### Summary of computed minimum direct gaps for crystals that contain arsenic

We calculated the minimum direct gaps of 9 crystals that contain arsenic with LDA as implemented in Quantum ESPRESSO, and the values are collected in the table. Before the properties were calculated, each structure had been relaxed at the r2SCAN level. The mean atomic mass column was determined from the composition alone and did not depend on the calculations.

| crystal | minimum direct gap (eV) | mean atomic mass (u) |
|---|---|---|
| Al2Ga2Sb3As (R3m) | 0.1 | 79 |
| Ga4As3P (P-43m) | 0.6 | 67 |
| Ga2AsP (P3m1) | 0.8 | 61 |
| Ga4AsP3 (Pm) | 1.0 | 56 |
| GaB5As6 (Pmm2) | 0.4 | 48 |
| ScAl2B5As8 (Cm) | 0.2 | 47 |
| Al3As2P (Imm2) | 1.5 | 44 |
| B5As2P3 (R3m) | 2.6 | 30 |
| B3AsP2 (Cmc2_1) | 1.2 | 28 |

With 2.6 eV, B5As2P3 showed the largest minimum direct gap of all entries. At the other end, the minimum direct gap of Al2Ga2Sb3As was 0.1 eV. When the crystals were compared pairwise, the one with the higher mean atomic mass usually had the smaller minimum direct gap.

An exception was Ga2AsP, whose mean atomic mass of 61 u exceeded the 47 u of ScAl2B5As8, while its minimum direct gap of 0.8 eV was larger than the 0.2 eV of ScAl2B5As8. Grouping the crystals showed that the 6 that contain phosphorus had an average minimum direct gap of 1.3 eV, while the remaining ones had an average of 0.2 eV.